For 6 crystals of three elements I give here the band gaps. The values come from my own calculations with PBE, run in FLEUR. Before these calculations I relaxed the crystal structures with a different method, PBEsol. The column of mean atomic mass needs no calculation, since the formula fixes it.

| crystal | mean atomic mass (u) | band gap (eV) |
|---|---|---|
| Na3LiS4 (P-6m2) | 26 | 1.2 |
| CaZnO2 (P3m1) | 34 | 1.7 |
| ZrHfO4 (P-4m2) | 56 | 4.3 |
| TaPtSi4 (Amm2) | 81 | 0.0 |
| NaLaAg10 (P6/mmm) | 103 | 0.0 |
| Bi4TeSe (P-3m1) | 174 | 0.0 |

Where one crystal has a higher mean atomic mass than another, its band gap is usually smaller. ZrHfO4 has a higher mean atomic mass than Na3LiS4 (56 u against 26 u), yet its band gap is larger: 4.3 eV against 1.2 eV.